The table lists the density and Young's modulus of 7 crystals of space group Cmme, calculated with PBEsol in the unnamed code.

| crystal | density (g/cm³) | Young's modulus (GPa) |
|---|---|---|
| NbMo | 9.6 | 232.25 |
| VMoGe4 | 8.3 | 305.71 |
| NaAuO | 7.1 | 18.86 |
| ScGeBiTe4 | 6.5 | 64.23 |
| Al2CoCu | 6.0 | 234.15 |
| VMoSi4 | 5.6 | 374.15 |
| Mg3AsP | 2.7 | 88.56 |

No tendency connects the density with the Young's modulus among these crystals. Averaged over the 3 crystals that contain molybdenum, the Young's modulus is 304.04 GPa. Over the remaining crystals it is 101.45 GPa. Of the crystals in the table, VMoSi4 has the highest Young's modulus, 374.15 GPa, and NaAuO the lowest Young's modulus, 18.86 GPa.